Crystals that contain aluminium compared by mean nearest-neighbour distance, effective hole mass and band gap

Using VASP, the mean nearest-neighbour distance, effective hole mass and band gap of 11 crystals that contain aluminium were calculated with PW91. The results are set out in the table below. Unlike the other columns, the mean atomic mass was not calculated but taken from the formula.

```
crystal	structure	mean nearest-neighbour distance (Å)	mean atomic mass (u)	hole mass (mₑ)	band gap (eV)
Al3In2Sb5	R3m	2.73	92	0.071	0.34
AlGa3SbP3	Pmm2	2.42	56	0.298	0.47
AlGa2As3	I-4m2	2.48	65	0.104	0.63
YScAl2N4	C2	2.09	30	0.432	1.07
AlGaS3	R3c	2.40	39	0.635	1.41
ScAlO3	cubic perovskite	1.97	24	0.645	1.43
Al2AsP	Cm	2.41	40	0.292	1.48
AlBiO3	R3m	1.96	57	1.415	2.49
GaAlN2	P-4m2	1.92	31	0.524	2.68
Sc2AlGaO6	P-6m2	1.96	28	1.214	3.03
ScAlO3	C2/c	1.92	24	0.945	3.93
```

As a rule, though not always, the crystals whose effective hole mass is larger are those whose mean nearest-neighbour distance is smaller. Compare ScAlO3 (cubic perovskite) with GaAlN2. The effective hole mass of ScAlO3 (cubic perovskite) is 0.645 mₑ, that of GaAlN2 0.524 mₑ, and yet the mean nearest-neighbour distance of ScAlO3 (cubic perovskite) (1.97 Å) is larger than that of GaAlN2 (1.92 Å). The effective hole mass ranges from 0.071 mₑ for Al3In2Sb5 to 1.415 mₑ for AlBiO3.